Computed band gaps of crystals with the cubic perovskite structure

I ran B3LYP calculations in the unnamed plane-wave code for 9 crystals with the cubic perovskite structure, and the table gives their band gaps. The mean atomic mass column is derived from the formulas, not from the calculations.

| crystal | band gap (eV) | mean atomic mass (u) |
|---|---|---|
| CsCaF3 | 9.3 | 46.00 |
| RbZnF3 | 6.5 | 41.57 |
| TlCdF3 | 5.8 | 74.76 |
| CsCdF3 | 5.5 | 60.46 |
| BaZrO3 | 5.1 | 55.31 |
| CsCdCl3 | 3.4 | 70.33 |
| CsPbCl3 | 3.1 | 89.29 |
| BaSnO3 | 2.9 | 60.81 |
| CsPbBr3 | 2.6 | 115.96 |

The band gap is largest for CsCaF3 (9.3 eV) and smallest for CsPbBr3 (2.6 eV). Crystals with a higher mean atomic mass mostly have a smaller band gap. An exception to this is TlCdF3. Its mean atomic mass (74.76 u) is higher than that of BaZrO3 (55.31 u), yet its band gap (5.8 eV) is larger than the 5.1 eV of BaZrO3. Averaged over the 4 crystals that contain fluorine, the band gap is 6.8 eV. For the rest it is 3.4 eV.